## Point defects in crystals that contain indium: defect formation energy, maximum atomic spin moment and maximum gap near the Fermi level

For each of 8 point defects in crystals that contain indium, the table gives the defect formation energy, maximum atomic spin moment and maximum gap near the Fermi level as calculated with PBE in VASP.

| crystal | crystal structure | defect | defect formation energy (eV) | max. spin moment of an atom (μB) | max. gap near the Fermi level (eV) |
|---|---|---|---|---|---|
| AlGaIn4N6 | Cm | N interstitial, cell of 37 atoms | 2.920 | 0.35 | 0.424 |
| AlInSbAs | Pmm2 | Sb vacancy, cell of 31 atoms | 2.319 | 0.05 | 0.440 |
| Ga4InP5 | Imm2 | Ga vacancy (site 1 of 2), cell of 29 atoms | 4.223 | 0.15 | 0.933 |
| ScAlInN3 | P3m1 | N vacancy (next to 3 In and 3 Sc), cell of 23 atoms | 2.498 | 0.14 | 1.182 |
| Ga3InO6 | R3 | Ga vacancy (site 1 of 3), cell of 39 atoms | 8.373 | 0.41 | 1.567 |
| Al2GaInO6 | R3 | Al vacancy (site 1 of 2), cell of 39 atoms | 11.781 | 0.38 | 2.469 |
| ScInO3 | R32 | Sc vacancy, cell of 39 atoms | 13.172 | 0.40 | 2.681 |
| Al3InO6 | R3 | In vacancy, cell of 39 atoms | 7.220 | 0.43 | 3.397 |

Of the crystals listed, the In vacancy in Al3InO6 has the largest maximum atomic spin moment (0.43 μB) and the Sb vacancy in AlInSbAs the smallest maximum atomic spin moment (0.05 μB). There is a general tendency for a larger maximum atomic spin moment to be accompanied by a larger maximum gap near the Fermi level. Compare the N interstitial in AlGaIn4N6 with the N vacancy in ScAlInN3: the maximum atomic spin moment is 0.35 μB for the N interstitial in AlGaIn4N6 and 0.14 μB for the N vacancy in ScAlInN3, so larger for the N interstitial in AlGaIn4N6, whereas the maximum gap near the Fermi level of the N interstitial in AlGaIn4N6, 0.424 eV, is smaller than that of the N vacancy in ScAlInN3, 1.182 eV. The mean maximum atomic spin moment is 0.41 μB for the 4 crystals that contain oxygen and 0.17 μB for the remainder. All defects are taken to be neutral, with energies referred to exchange of atoms with the pure elements.